Films that contain nitrogen and their surface energy and mean nearest-neighbour distance

Below are 8 films that contain nitrogen. For each, the surface energy and mean nearest-neighbour distance are given. The values come from MACE-MPA-0 calculations in MACE 0.3.16.

```
crystal	crystal structure	film	surface energy (J/m²)	mean nearest-neighbour distance (Å)
ScBN2(11-20)	P3m1	6.1 Å	-0.51	1.6081
YInN2(001)	I4_1/amd	9.4 Å	0.93	2.3231
YSc4N5(001)	I4/m	4.6 Å	1.00	2.1274
Sc2InN3(100)	C2/m	20.4 Å	1.02	2.2410
ZrTi2N3(110)	I4/mmm	6.5 Å	1.35	2.0978
InAlN2(010)	Pmc2_1	17.4 Å	1.45	1.9623
TaN(11-20)	WC type	4.4 Å	2.71	2.0959
Ti3CN2(010)	C2/c	13.5 Å	3.14	2.0819
```

The highest surface energy belongs to Ti3CN2(010), at 3.14 J/m². The lowest surface energy belongs to ScBN2(11-20), at -0.51 J/m². Sorting by mean nearest-neighbour distance gives no clear order in the surface energy. Compare ZrTi2N3(110) and Ti3CN2(010). Mean nearest-neighbour distance: 2.0978 Å and 2.0819 Å. Surface energy: 1.35 J/m² and 3.14 J/m². Similar mean nearest-neighbour distance, different surface energy.